For 7 crystals that contain molybdenum, the formation energy, volume per atom and density of states near the Fermi level were computed at the r2SCAN+rVV10 level with VASP. The results are collected in the table. No calculation is required for the mean atomic mass, which is determined by the formula.

| crystal | structure | mean atomic mass (u) | formation energy (eV/atom) | volume per atom (Å³) | DOS within 0.2 eV of the Fermi level (states/eV per atom) |
|---|---|---|---|---|---|
| MoSnS4 | P2/m | 57.15 | −0.5656 | 20.88 | 0.4 |
| TaNb2MoC2 | P3m1 | 81.12 | −0.5103 | 13.64 | 0.3 |
| Nb3AlRhMo3 | Pmm2 | 87.06 | −0.1696 | 16.19 | 1.2 |
| VMo3 | Fm-3m | 84.70 | −0.1065 | 14.96 | 0.5 |
| VMoP2I2 | P-6m2 | 77.11 | −0.1014 | 24.60 | 0.4 |
| TaVMo | P3m1 | 109.28 | −0.0623 | 15.62 | 1.0 |
| AgMo | CsCl type | 101.91 | 1.0411 | 16.27 | 1.3 |

Where the density of states near the Fermi level is higher, the mean atomic mass is, as a rule, higher too. An exception is formed by MoSnS4 and TaNb2MoC2: the density of states near the Fermi level of MoSnS4 (0.4 states/eV per atom) is higher than that of TaNb2MoC2 (0.3 states/eV per atom), yet its mean atomic mass (57.15 u) is lower than that of TaNb2MoC2 (81.12 u). The highest density of states near the Fermi level in the table is found for AgMo (1.3 states/eV per atom), the lowest for TaNb2MoC2 (0.3 states/eV per atom).